**Results for point defects in crystals that contain carbon, outward shift of the neighbours and maximum shift of a host atom**

Here are the calculated outward shift of the neighbours and maximum shift of a host atom for 13 point defects in crystals that contain carbon, obtained with r2SCAN in VASP.

```
crystal    crystal structure                                               defect  mean outward shift of neighbours (Å)  max. shift of a host atom (Å)
ZrTa2C3               I4/mmm  C vacancy (next to 2 Ta and 4 Zr), cell of 29 atoms                                  0.08                           0.17
TiTaNb2C4               P2/m                  Nb-on-Ti antisite, cell of 32 atoms                                  0.02                           0.03
MoSiC2                 P-4m2                         Mo vacancy, cell of 31 atoms                                  0.15                           0.16
Hf2TiCN2               P-3m1                    N-on-C antisite, cell of 24 atoms                                  0.01                           0.02
WSiC2                    R3m                          W vacancy, cell of 27 atoms                                  0.06                           0.14
Ti2NbCN2                Amm2           Ti vacancy (site 1 of 4), cell of 23 atoms                                  0.07                           0.13
RuC2                    Pmmn                         Ru vacancy, cell of 23 atoms                                  0.27                           0.29
Ti2Si3C5                P3m1           Si vacancy (site 1 of 3), cell of 29 atoms                                  0.42                           0.48
Si5SnC6                   Cm     Si-on-C antisite (site 1 of 6), cell of 24 atoms                                  0.21                           0.29
Hf4CN3                I4/mmm   Hf vacancy (next to 2 C and 4 N), cell of 31 atoms                                  0.09                           0.12
HfTiC2                  R-3m                          C vacancy, cell of 27 atoms                                  0.10                           0.13
TaNb2C3               I4/mmm                   C-on-Nb antisite, cell of 30 atoms                                  0.04                           0.13
ZrSiC2                  P3m1  C vacancy (next to 1 Si and 3 Zr), cell of 31 atoms                                 -0.09                           0.15
```

The maximum shift of a host atom is largest for the Si vacancy in Ti2Si3C5 (0.48 Å) and smallest for the N-on-C antisite in Hf2TiCN2 (0.02 Å). Crystals with a larger maximum shift of a host atom mostly have a larger outward shift of the neighbours as well, though not without exceptions. The C vacancy in ZrSiC2 and the Hf vacancy in Hf4CN3 go against this. The maximum shift of a host atom of the C vacancy in ZrSiC2 is larger (0.15 Å against 0.12 Å), but its outward shift of the neighbours is smaller (-0.09 Å against 0.09 Å). Averaged over the 5 crystals that contain silicon, the maximum shift of a host atom is 0.24 Å, against 0.13 Å for the rest.